Computed maximum shift of a host atom, defect formation energy and gap between filled and empty levels across oxygen vacancies

Each of the 10 oxygen vacancies in the table was calculated with r2SCAN in VASP 6.6.1, and the columns give the resulting maximum shift of a host atom, defect formation energy and gap between filled and empty levels.

```
crystal     crystal structure                                                     defect  max. shift of a host atom (Å)  defect formation energy (eV)  gap between filled and empty levels (eV)
Mg2ZnO3                 P-3m1                 O vacancy (next to 6 Mg), cell of 23 atoms                          0.014                          7.46                                       1.5
ScInO3                    R3m                  O vacancy (site 1 of 3), cell of 34 atoms                          0.033                          6.67                                       1.0
Ta2CoO6              P4_2/mnm                  O vacancy (site 1 of 2), cell of 35 atoms                          0.278                          6.08                                       0.0
SiGe2SnO8                Cmmm  O vacancy (next to 1 Ge, 1 Si and 1 Sn), cell of 23 atoms                          0.468                          4.90                                       2.2
Mg4ZnCdO6                  Cm        O vacancy (next to 1 Cd and 3 Mg), cell of 35 atoms                          0.494                          4.88                                       2.2
BPO4                      I-4                                O vacancy, cell of 29 atoms                          0.513                          4.85                                       7.1
ZrTi2GeO8                  Pm                  O vacancy (site 4 of 8), cell of 23 atoms                          1.217                          4.05                                       2.4
PdO                  P4_2/mmc                                O vacancy, cell of 31 atoms                          0.177                          2.60                                       0.0
Li3BiO4                  P2/c                  O vacancy (5-fold site), cell of 31 atoms                          0.334                          2.43                                       1.0
MgZn2Cd3O6               P3m1                  O vacancy (site 5 of 6), cell of 35 atoms                          0.311                          2.16                                       0.9
```

The gap between filled and empty levels generally follows the maximum shift of a host atom: a larger maximum shift of a host atom mostly comes with a larger gap between filled and empty levels. Compare the O vacancy in Ta2CoO6 and the O vacancy in Mg2ZnO3: the maximum shift of a host atom is 0.278 Å for the O vacancy in Ta2CoO6 and 0.014 Å for the O vacancy in Mg2ZnO3, yet the gap between filled and empty levels of the O vacancy in Ta2CoO6, 0.0 eV, is smaller than that of the O vacancy in Mg2ZnO3, 1.5 eV.

All defects are neutral. Their energies are given for atoms exchanged with the pure elements.